Calculated values of lattice parameter a and formation energy are reported here for 7 crystals of space group P3m1 that contain hydrogen. All calculations used vdW-DF-cx as implemented in SIESTA.

| crystal | a (Å) | formation energy (eV/atom) |
|---|---|---|
| CdSnPbH2 | 4.8401 | 0.244 |
| Pb2PH | 4.0189 | 0.239 |
| AlSiPbH | 4.1962 | 0.201 |
| SrCdSnH2 | 4.7859 | -0.402 |
| BaAlSiH | 4.3317 | -0.585 |
| Ca2PH | 4.1750 | -0.906 |
| Sr2PH | 4.3976 | -0.914 |

The lattice parameter a ranges from 4.0189 Å for Pb2PH to 4.8401 Å for CdSnPbH2. Formation energy and lattice parameter a show no consistent connection in these data. The mean lattice parameter a is 4.1972 Å among the 3 crystals that contain phosphorus and 4.5385 Å among the rest.